For this part of the work we calculated the maximum gap near the Fermi level and maximum atomic spin moment of 12 germanium vacancies, using PBE as implemented in SIESTA, and the results are collected in the table below. Before these calculations, the crystal structures had been relaxed with PBEsol.

| crystal | crystal structure | defect | max. gap near the Fermi level (eV) | max. spin moment of an atom (μB) |
|---|---|---|---|---|
| GeBi2Te4 | – | Ge vacancy, sheet, cell of 27 atoms | 0.43 | 0.0 |
| ZnGeO3 | R-3 | Ge vacancy, cell of 39 atoms | 2.09 | 0.5 |
| Mg2GeSnO6 | R3 | Ge vacancy, cell of 39 atoms | 2.16 | 0.5 |
| Si2GeN4 | Cc | Ge vacancy, cell of 27 atoms | 2.78 | 0.6 |
| GeSnO4 | Pmn2_1 | Ge vacancy, cell of 23 atoms | 0.92 | 0.7 |
| ZrGe3O8 | Pmmm | Ge vacancy (site 3 of 3), cell of 35 atoms | 0.96 | 0.8 |
| Ge2SiN4 | P2_1/m | Ge vacancy (site 2 of 2), cell of 27 atoms | 2.15 | 0.8 |
| SiGe3Sn2N8 | Pm | Ge vacancy (site 3 of 3), cell of 27 atoms | 0.27 | 0.8 |
| Si2GeO6 | C2 | Ge vacancy, cell of 35 atoms | 3.36 | 0.9 |
| Si3Ge3N8 | Pm | Ge vacancy (site 1 of 3), cell of 27 atoms | 2.58 | 0.9 |
| ZrGeO4 | Cmmm | Ge vacancy, cell of 23 atoms | 2.20 | 1.0 |
| MgGeN2 | P3m1 | Ge vacancy, +2% biaxial strain in the (0001) plane, cell of 35 atoms | 0.42 | 1.4 |

No consistent trend links the maximum atomic spin moment to the maximum gap near the Fermi level across these crystals. Among these crystals, the Ge vacancy in Si2GeO6 has the largest maximum gap near the Fermi level, at 3.36 eV, while the Ge vacancy in SiGe3Sn2N8 has the smallest, at 0.27 eV. For the rest of the table the mean maximum gap near the Fermi level is 1.31 eV, whereas for the 5 crystals that contain silicon it is 2.23 eV.